For 13 crystals with the wurtzite structure, the lattice parameter c and band gap were calculated with rev-vdW-DF2, using CP2K, and the results are collected in the following table.

\begin{tabular}{lrr}
\hline
crystal & c (Å) & band gap (eV) \\
\hline
CdTe & 7.67 & 0.508 \\
InN & 5.81 & 0.000 \\
AlP & 6.38 & 2.015 \\
SiGe & 6.53 & 0.427 \\
SiSn & 7.08 & 0.194 \\
GaSb & 7.23 & 0.000 \\
HfN & 5.62 & 0.000 \\
ZnTe & 7.18 & 0.947 \\
BP & 5.31 & 1.135 \\
GePb & 7.49 & 0.000 \\
CdO & 5.80 & 0.000 \\
ZnS & 6.30 & 1.927 \\
TaAs & 9.39 & 0.000 \\
\hline
\end{tabular}

The band gap does not follow the lattice parameter c in any evident way here.